Calculated elastic constant C44, mean nearest-neighbour distance, melting point and effective electron mass are given for 6 crystals that contain tellurium. The calculations used r2SCAN and were run in VASP 6.6.1. Melting was simulated with a machine-learned potential, and the result corrected to r2SCAN.

```
crystal             C44 (GPa)  mean nearest-neighbour distance (Å)  melting point (K)  electron mass (mₑ)
BaTe (rock salt)        12.14                                3.543               2121                 0.4
MgTe (zinc blende)      19.36                                2.797               1486                 0.2
AlAgTe2 (I-42d)         24.31                                2.675                993                 0.1
CdTe (wurtzite)         11.40                                2.840               1297                 0.1
CdTe (zinc blende)      19.87                                2.840               1275                 0.1
AgInTe2 (I-42d)         20.20                                2.801                920                 0.1
```

A higher melting point mostly goes with a larger effective electron mass in this set. The highest melting point in the table belongs to BaTe (2121 K), the lowest to AgInTe2 (920 K).